Table of mean nearest-neighbour distance, density of states near the Fermi level and density for crystals that contain molybdenum

Calculated values of the mean nearest-neighbour distance, density of states near the Fermi level and density for 17 crystals that contain molybdenum are collected in the table. The calculations used PBE in CP2K. Mean atomic masses come straight from the formula, not from the calculations.

```
crystal,mean atomic mass (u),mean nearest-neighbour distance (Å),DOS within 0.2 eV of the Fermi level (states/eV per atom),density (g/cm³)
Nb3Mo4 (C2/m),95,2.765,0.5,9.33
Al3Mo2 (I4/mmm),55,2.653,0.5,5.81
MoC (zinc blende),54,2.035,0.6,6.91
TiMoSnC (Pmm2),69,2.221,1.1,6.22
TiV4Mo (F-43m),58,2.630,1.4,6.61
TiNbMo2 (Imm2),83,2.720,0.9,8.40
Ta2VMoC4 (C2/m),70,2.161,0.4,11.10
NbMoN2 (P-3m1),54,2.199,0.4,8.60
CoMo2S4 (C2/m),54,2.340,0.5,5.85
MoC2 (P6_222),40,2.141,0.4,7.58
MoC (WC type),54,2.204,0.2,8.55
NbW2Mo (P4mm),139,2.766,0.5,14.02
MgMo (CsCl type),60,2.824,1.6,5.76
MoN (wurtzite),55,1.992,0.7,7.62
Ag2Pt2WMo3 (Pmm2),135,2.745,0.6,14.08
Hf2NbMoSi4 (Pmmm),82,2.611,0.6,8.33
Nb2MoSi5Ge (Cm),55,2.668,0.3,6.18
```

At the top of the range of mean nearest-neighbour distance is MgMo with 2.824 Å. At the bottom is MoN with 1.992 Å. In most cases, a crystal with a higher mean atomic mass also has a larger mean nearest-neighbour distance. Against this tendency, Ta2VMoC4 has a higher mean atomic mass than Al3Mo2 (70 u against 55 u) and still a smaller mean nearest-neighbour distance (2.161 Å against 2.653 Å). Likewise, TiMoSnC does not fit the pattern when set beside Nb2MoSi5Ge. Its mean atomic mass is higher (69 u against 55 u), yet the mean nearest-neighbour distance of TiMoSnC is smaller than that of Nb2MoSi5Ge, 2.221 Å against 2.668 Å. Take MoC (WC type) (mean atomic mass 54 u, mean nearest-neighbour distance 2.204 Å) and Nb2MoSi5Ge (mean atomic mass 55 u, mean nearest-neighbour distance 2.668 Å): nearly the same mean atomic mass, but clearly different mean nearest-neighbour distance.